# Maximum zone-centre phonon frequency without LO shift, isotopically pure lattice thermal conductivity at 300 K and minimum direct gap for a set of crystals of space group R3m

The table lists maximum zone-centre phonon frequency without LO shift, isotopically pure lattice thermal conductivity at 300 K and minimum direct gap for 14 crystals of space group R3m, calculated with PBEsol in the unnamed plane-wave code.

<table>
<tr><th>crystal</th><th>max. phonon at Γ, no LO shift (cm⁻¹)</th><th>lattice thermal conductivity at 300 K, single isotopes (W/(m K))</th><th>minimum direct gap (eV)</th></tr>
<tr><td>SnPb3Te2Se2</td><td>144</td><td>1</td><td>0.19</td></tr>
<tr><td>MgCd4Te3Se2</td><td>297</td><td>4</td><td>0.26</td></tr>
<tr><td>Zn5Cd2Te6S</td><td>304</td><td>2</td><td>0.21</td></tr>
<tr><td>Al3GaInAs5</td><td>374</td><td>19</td><td>0.47</td></tr>
<tr><td>GaAl3As4</td><td>376</td><td>38</td><td>1.17</td></tr>
<tr><td>AlIn4As2P3</td><td>424</td><td>17</td><td>0.35</td></tr>
<tr><td>AlGaIn2P4</td><td>437</td><td>33</td><td>0.90</td></tr>
<tr><td>Si3Ge5</td><td>469</td><td>37</td><td>0.49</td></tr>
<tr><td>GaN</td><td>703</td><td>210</td><td>1.77</td></tr>
<tr><td>AlGaIn2N4</td><td>763</td><td>65</td><td>0.49</td></tr>
<tr><td>Ga3AlN4</td><td>763</td><td>135</td><td>2.10</td></tr>
<tr><td>Al2In3N5</td><td>765</td><td>47</td><td>0.27</td></tr>
<tr><td>HfGe2N4</td><td>867</td><td>5</td><td>1.04</td></tr>
<tr><td>Ge2SiN4</td><td>879</td><td>45</td><td>1.91</td></tr>
</table>

Of all entries, Ga3AlN4 shows the largest minimum direct gap (2.10 eV) and SnPb3Te2Se2 the smallest (0.19 eV). The data show a tendency for minimum direct gap to increase with isotopically pure lattice thermal conductivity at 300 K: entries with a higher isotopically pure lattice thermal conductivity at 300 K mostly have a larger minimum direct gap. The tendency does not hold for Al2In3N5 compared with HfGe2N4. With isotopically pure lattice thermal conductivity at 300 K values of 47 W/(m K) and 5 W/(m K), their minimum direct gaps are 0.27 eV and 1.04 eV, so the minimum direct gap of Al2In3N5 is smaller.